Calculated maximum atomic spin moment and gap between filled and empty levels of point defects in crystals that contain oxygen

The following table gives the maximum atomic spin moment and gap between filled and empty levels of 16 point defects in crystals that contain oxygen, as calculated in VASP 6.6.1 with mBJ. The crystal structures had been relaxed with PBEsol before these calculations were run.

```
crystal    crystal structure                                                                defect  max. spin moment of an atom (μB)  gap between filled and empty levels (eV)
YAlO3                   R-3c                                                                25% Cd                              0.16                                       0.0
GeO2                P4_12_12                                            Sb-doped, cell of 24 atoms                              0.27                                       2.1
NaLiTa2O6                 R3                            Ta vacancy (site 1 of 2), cell of 39 atoms                              0.31                                       3.6
NaScO2                  R-3m  Cd-doped, +4.5% biaxial strain in the (0001) plane, cell of 28 atoms                              0.35                                       0.9
LiAlO2                  R-3m  P-doped, −0.75% biaxial strain in the (0001) plane, cell of 28 atoms                              0.41                                       0.0
ScAlBi2O6                R-3                                            Sn-doped, cell of 40 atoms                              0.42                                       1.3
TiZnO3                   R3c                                                                25% Al                              0.42                                       0.0
La3YO6                    Cm                                                               8.33% N                              0.55                                       2.3
TaNbO5                    Pm                                                                 20% N                              0.59                                       0.0
SiO2                  rutile                                          Si vacancy, cell of 47 atoms                              0.65                                       0.0
GeC3O8                    C2                                                               6.25% N                              0.67                                       3.7
ZrGePb2O6               I4mm                                                               8.33% N                              0.73                                       0.0
HfTiO4              P2_12_12                                                               12.5% F                              0.78                                       0.7
CuRhO2                  R-3m                                            Ni-doped, cell of 28 atoms                              0.79                                       0.6
CaMgSi2O6               C2/c                                            Cu-doped, cell of 40 atoms                              0.85                                       2.6
MgO                 wurtzite                                            Fe-doped, cell of 36 atoms                              3.64                                       0.0
```

Of the crystals in the table, Fe-doped MgO has the largest maximum atomic spin moment, at 3.64 μB, and YAlO3 with 25% Cd has the smallest, at 0.16 μB. No consistent pattern links the maximum atomic spin moment to the gap between filled and empty levels here.